# Volume per atom, density, band gap and formation energy for crystals of space group R3m that contain chlorine

The table lists volume per atom, density, band gap and formation energy for 9 crystals of space group R3m that contain chlorine. I calculated all values with PBEsol in SIESTA.

```
crystal    volume per atom (Å³)  density (g/cm³)  band gap (eV)  formation energy (eV/atom)
KLaAsCl                  31.137            3.845           1.80                       -1.59
RbLaAsCl                 32.855            4.230           1.76                       -1.59
Ba2ClF3                  23.675            4.291           6.00                       -3.68
CsLaAsCl                 34.684            4.574           1.59                       -1.63
Cd2AsCl                  28.722            4.845           0.00                       -0.33
Cd2BiCl                  33.796            5.764           0.00                       -0.15
NiAgPCl                  16.098            6.008           0.00                       -0.26
Y2Ni3AsCl                17.046            6.461           0.00                       -0.63
NiAgAsCl                 17.410            6.603           0.00                       -0.15
```

The band gap and the density tend to move in opposite directions here. Compare Ba2ClF3 and KLaAsCl. The band gap of Ba2ClF3 is larger (6.00 eV against 1.80 eV), but its density, 4.291 g/cm³, is higher than that of KLaAsCl, 3.845 g/cm³. The density increases steadily along KLaAsCl 3.845 g/cm³, RbLaAsCl 4.230 g/cm³, CsLaAsCl 4.574 g/cm³, where only one element changes, down its group. The density ranges from 3.845 g/cm³ for KLaAsCl to 6.603 g/cm³ for NiAgAsCl. 3 crystals contain nickel. Their density averages 6.357 g/cm³, against 4.591 g/cm³ for the remaining ones.